### Formation energy, mean nearest-neighbour distance and density of crystals that contain silicon

The formation energy, mean nearest-neighbour distance and density were calculated for 8 crystals that contain silicon. The method is PET-OMat-S. The program is UPET.

```
crystal,structure,formation energy (eV/atom),mean nearest-neighbour distance (Å),density (g/cm³)
Ta3NiSi4,Pm,-0.328,2.4290,10.071
TaSi2,P6_222,-0.468,2.5862,8.927
Co2PtSi6,Immm,-0.458,2.3445,6.397
Zr3Hf2Ti3Si8,Pmm2,-0.509,2.6594,6.134
ZrSiGe,F222,-0.546,2.7055,6.051
ZrTi2NbSi4,Pm,-0.760,2.5203,5.166
MgAg2SiSe4,I-42m,-0.506,2.4429,4.694
Si3Ge3N8,P-6,-0.623,1.7748,4.232
```

The density and the formation energy tend to rise together. A higher density mostly goes with a higher formation energy. Compare ZrSiGe and MgAg2SiSe4. ZrSiGe has a higher density, 6.051 g/cm³ against 4.694 g/cm³. Yet its formation energy is lower, -0.546 eV/atom against -0.506 eV/atom. The formation energy is highest for Ta3NiSi4 (-0.328 eV/atom) and lowest for ZrTi2NbSi4 (-0.760 eV/atom). Split the table into the 3 crystals that contain zirconium and the rest. The mean formation energy is -0.605 eV/atom for the first group and -0.477 eV/atom for the second.